Table of density of states near the Fermi level and change in volume per atom for point defects in crystals that contain silicon

Entries: 9 point defects in crystals that contain silicon. For each, density of states near the Fermi level and change in volume per atom as calculated with PBEsol (VASP 6.6.1).

| crystal | crystal structure | defect | DOS within 0.4 eV of the Fermi level (states/eV per atom) | change in volume (%) |
|---|---|---|---|---|
| Si3Ge2Sn | P3m1 | Al-doped, cell of 24 atoms | 0.11 | 0.7 |
| Si5GeSn2 | R3m | 5% Ga | 0.11 | 0.1 |
| Si4Ge2SnC3 | P3m1 | N-doped, cell of 30 atoms | 0.24 | 0.1 |
| CoNi3Si8 | Pm-3m | 12.5% As | 0.28 | 3.7 |
| WSiC2 | P3m1 | P-doped, −0.5% biaxial strain in the (0001) plane, cell of 32 atoms | 0.32 | 1.5 |
| ZrTiSi2 | Pmn2_1 | 25% Ge | 0.37 | 1.6 |
| MoSiC2 | P3m1 | Nb-doped, cell of 32 atoms | 0.37 | 0.6 |
| Si | I4_1/amd | Mn-doped, cell of 32 atoms | 0.38 | -0.6 |
| Ti3MoSi4 | Pm | 6.25% Sn | 0.61 | 2.3 |

- CoNi3Si8 with 12.5% As has the largest change in volume per atom in the table, 3.7 %. Mn-doped Si has the smallest, -0.6 %.
- The table gives no clear link between change in volume per atom and density of states near the Fermi level.
- 3 crystals contain germanium. Their mean change in volume per atom is 0.3 %, against 1.5 % for the rest.